The table lists the outward shift of the neighbours and maximum shift of a host atom of 13 point defects in crystals that contain tellurium, calculated with rev-vdW-DF2 in VASP 6.6.1.

| crystal | crystal structure | defect | mean outward shift of neighbours (Å) | max. shift of a host atom (Å) |
|---|---|---|---|---|
| WMoTe2SeS | Cm | Se-on-S antisite (site 1 of 2), cell of 24 atoms | 0.027 | 0.030 |
| MoTeSe | P6_3mc | Se vacancy, cell of 23 atoms | -0.046 | 0.057 |
| NbWTe2S2 | P-6m2 | W-on-Te antisite, cell of 24 atoms | -0.053 | 0.070 |
| ScGe2SbTe5 | P3m1 | Te-on-Sb antisite, cell of 36 atoms | 0.058 | 0.106 |
| NbWTeS3 | P3m1 | Te vacancy, +0.8% biaxial strain in the (0001) plane, cell of 23 atoms | -0.085 | 0.110 |
| TaMoTe2Se2 | P-6m2 | Mo-on-Ta antisite, cell of 24 atoms | -0.056 | 0.135 |
| CrWTe4 | P-6m2 | W-on-Te antisite (next to 3 Cr), cell of 24 atoms | 0.072 | 0.144 |
| SnSb2Te4 | R-3m | Te vacancy (3-fold site), cell of 27 atoms | -0.111 | 0.149 |
| WMoTe3S | P3m1 | S-on-W antisite, cell of 24 atoms | 0.103 | 0.159 |
| GeSb2Te2Se2 | R3m | Te vacancy (next to 3 Ge and 3 Sb), cell of 27 atoms | -0.075 | 0.194 |
| W3MoTe4S4 | P3m1 | Te vacancy (site 2 of 4), cell of 35 atoms | -0.193 | 0.222 |
| WMoTe2Se2 | P3m1 | W vacancy, cell of 23 atoms | 0.000 | 0.364 |
| VFeTe4 | P-6m2 | Te vacancy (next to 3 V), cell of 23 atoms | 0.477 | 1.657 |

The maximum shift of a host atom is largest for the Te vacancy in VFeTe4, at 1.657 Å, and smallest for the Se-on-S antisite in WMoTe2SeS, at 0.030 Å. In this table the outward shift of the neighbours and the maximum shift of a host atom show no clear relation.